### Calculated distance to the site's neighbours and density of states near the Fermi level of point defects in crystals that contain aluminium

The table below lists the distance to the site's neighbours and density of states near the Fermi level of 10 point defects in crystals that contain aluminium, which I calculated with HSEsol in the unnamed plane-wave code.

| crystal | crystal structure | defect | mean distance to neighbours (Å) | DOS within 0.4 eV of the Fermi level (states/eV per atom) |
|---|---|---|---|---|
| Nb2AlMo2C3 | P6_3/mmc | 6.25% W | 2.06 | 0.3 |
| AlCo2Si2 | P-3m1 | Pt-doped, cell of 30 atoms | 2.54 | 0.2 |
| AlPt3 | P4/mbm | 25% Zn | 2.67 | 0.4 |
| AlPt | P2_13 | 3.12% Mn | 2.70 | 0.1 |
| TiAl3 | Cu3Au type | Ge-doped, cell of 32 atoms | 2.78 | 0.4 |
| Al2WMo5 | P-4m2 | Mn-doped, cell of 32 atoms | 2.81 | 0.4 |
| NbAl3 | I4/mmm | Cd-doped, cell of 36 atoms | 2.84 | 0.2 |
| ZrAl2Ga | I4/mmm | Sn-doped, cell of 36 atoms | 2.96 | 0.2 |
| Ti2AlC | P6_3/mmc | 5.56% Sn | 2.99 | 0.3 |
| Nb4Al3 | P6/mmm | Hf-doped, cell of 28 atoms | 3.06 | 0.6 |

- In this set, the distance to the site's neighbours and the density of states near the Fermi level appear to vary independently of each other.
- I would single out AlPt3 with 25% Zn and AlPt with 3.12% Mn: close in distance to the site's neighbours (2.67 Å, 2.70 Å), clearly apart in density of states near the Fermi level (0.4 states/eV per atom, 0.1 states/eV per atom).
- If we sort the table by distance to the site's neighbours, Nb2AlMo2C3 with 6.25% W comes at one end with 2.06 Å and Hf-doped Nb4Al3 at the other with 3.06 Å.